# Calculated Debye temperature and volume per atom of crystals with the rock-salt structure that contain selenium

Here I collect 7 crystals with the rock-salt structure that contain selenium together with their Debye temperature and volume per atom. All values come from my own LDA calculations in VASP.

<table>
<tr><th>crystal</th><th>elastic Debye temperature (K)</th><th>volume per atom (Å³)</th></tr>
<tr><td>LaSe</td><td>257.52</td><td>26.8</td></tr>
<tr><td>CaSe</td><td>346.41</td><td>24.4</td></tr>
<tr><td>SnSe</td><td>252.20</td><td>25.7</td></tr>
<tr><td>ScSe</td><td>373.65</td><td>19.1</td></tr>
<tr><td>SrSe</td><td>275.67</td><td>28.9</td></tr>
<tr><td>PbSe</td><td>210.58</td><td>27.7</td></tr>
<tr><td>BaSe</td><td>218.92</td><td>34.6</td></tr>
</table>

If I compare two crystals from the table, the one with the larger volume per atom more often than not has the lower Debye temperature. I would point to SrSe and SnSe as a case that goes against this. Although SrSe has the larger volume per atom (28.9 Å³, compared with 25.7 Å³), its Debye temperature (275.67 K) is higher than that of SnSe (252.20 K).